Calculations with PET-OMat-S in UPET were carried out for 8 films with (001) faces. The table gives the resulting surface energy and mean nearest-neighbour distance.

| crystal | crystal structure | film | surface energy (J/m²) | mean nearest-neighbour distance (Å) |
|---|---|---|---|---|
| TiAl2(001) | I4_1/amd | 12.1 Å | 1.54 | 2.731 |
| Mn2AgPdAs2(001) | P-4m2 | 6.5 Å | 0.54 | 2.772 |
| Co3Ni2Pt(001) | I4_1/amd | 15.8 Å | 2.51 | 2.496 |
| IrO2(001) | rutile | 7.9 Å | 2.29 | 1.935 |
| YP(001) | rock salt | 14.0 Å | 0.72 | 2.797 |
| Ti2Sb(001) | I4/mmm | 7.4 Å | 0.81 | 2.793 |
| Ga3Fe(001) | P4_2/mnm | 16.4 Å | 1.51 | 2.401 |
| FeCo4(001) | C2/m | 5.3 Å | 2.59 | 2.411 |

The surface energy ranges from 0.54 J/m² for Mn2AgPdAs2(001) to 2.59 J/m² for FeCo4(001). The mean nearest-neighbour distance and the surface energy tend to move in opposite directions: where the mean nearest-neighbour distance is larger, the surface energy is mostly lower. The tendency does not hold for Co3Ni2Pt(001) and Ga3Fe(001). Although the mean nearest-neighbour distance of Co3Ni2Pt(001) is larger (2.496 Å, compared with 2.401 Å), its surface energy of 2.51 J/m² is higher than the 1.51 J/m² of Ga3Fe(001). Another exception concerns FeCo4(001) and IrO2(001). Of the two, FeCo4(001) has the larger mean nearest-neighbour distance, 2.411 Å as opposed to 1.935 Å. Its surface energy, however, is higher than that of IrO2(001), at 2.59 J/m² against 2.29 J/m². Although the mean nearest-neighbour distance is almost identical for Ga3Fe(001) and FeCo4(001), at 2.401 Å and 2.411 Å, their surface energy differs markedly: 1.51 J/m² against 2.59 J/m².